This memo covers 8 crystals of the WC type. Their formation energy, lattice parameter a and shear modulus come from PET-OMat-S calculations run in UPET and are given in the table that follows.

```
crystal,formation energy (eV/atom),a (Å),shear modulus (GPa)
TiN,-1.468,2.908,173
TaAs,-0.514,3.417,101
TaC,-0.233,3.053,126
CoPt,-0.033,2.713,91
FePd,0.001,2.722,60
ZrHf,0.003,3.215,48
ErSc,0.028,3.454,27
WGe,0.237,3.120,78
```

In most rows, a higher formation energy is paired with a lower shear modulus. Treat this as a tendency, not a rule. WGe and ZrHf go against this tendency. The formation energy of WGe (0.237 eV/atom) is higher than that of ZrHf (0.003 eV/atom), yet its shear modulus (78 GPa) is higher than the shear modulus of ZrHf (48 GPa). Of the crystals listed, TiN has the highest shear modulus (173 GPa) and ErSc has the lowest shear modulus (27 GPa).